# Table: mean nearest-neighbour distance and density of crystals that contain bismuth

For 8 crystals that contain bismuth, we calculated the mean nearest-neighbour distance and density with PET-OMat-S, using UPET. The results are collected in the following table. The mean atomic mass is taken from the formula of each crystal rather than from the calculations.

| crystal | mean atomic mass (u) | mean nearest-neighbour distance (Å) | density (g/cm³) |
|---|---|---|---|
| Ag3Au7Sn2Bi3 (P3m1) | 171.1 | 2.86 | 12.01 |
| VMnBi2 (P-3m1) | 131.0 | 2.86 | 9.39 |
| SrTa2Bi2O9 (I4/mmm) | 72.2 | 2.12 | 8.64 |
| Mn2Bi2Se2O3 (I4/mmm) | 81.5 | 2.37 | 7.55 |
| LaAl2BiO6 (P4_2/mcm) | 49.8 | 2.04 | 7.47 |
| BiTe3 (R3m) | 147.9 | 3.21 | 7.41 |
| CuBiS2 (R3m) | 84.2 | 2.43 | 5.84 |
| AlGaBiP (P1) | 84.2 | 2.50 | 5.24 |

Of all crystals here, LaAl2BiO6 comes out with the smallest mean nearest-neighbour distance, 2.04 Å. At the other end is BiTe3, with 3.21 Å. On the whole, a larger mean nearest-neighbour distance tends to come with a higher mean atomic mass. BiTe3 and Ag3Au7Sn2Bi3 go against this tendency. With a mean nearest-neighbour distance of 3.21 Å, BiTe3 is above Ag3Au7Sn2Bi3 (2.86 Å), while the mean atomic mass of BiTe3, 147.9 u, is lower than that of Ag3Au7Sn2Bi3, 171.1 u.